**Crystals of four elements: density and maximum atomic spin moment**

The values in the following table are the density and maximum atomic spin moment of 6 crystals of four elements. I obtained them from r2SCAN calculations carried out in the unnamed code.

```
crystal,density (g/cm³),max. spin moment of an atom (μB)
KLiMnCl6 (P312),2.21,2.995
Ba2ScRuO6 (Fm-3m),6.36,1.742
Ba2FeMoO6 (Fm-3m),6.62,3.740
CrWSbO (P4/nmm),8.00,2.890
LaGd3Pt4Bi4 (P-43m),11.79,7.045
Mn2Pt3Ir3B2 (P4mm),15.31,4.437
```

No crystal here exceeds the density of Mn2Pt3Ir3B2, which is 15.31 g/cm³, and none falls below that of KLiMnCl6, which is 2.21 g/cm³. A larger maximum atomic spin moment mostly goes with a higher density in this table. Compare KLiMnCl6 and Ba2ScRuO6. Although the maximum atomic spin moment of KLiMnCl6 (2.995 μB) is larger than that of Ba2ScRuO6 (1.742 μB), the density of KLiMnCl6 (2.21 g/cm³) is lower than that of Ba2ScRuO6 (6.36 g/cm³).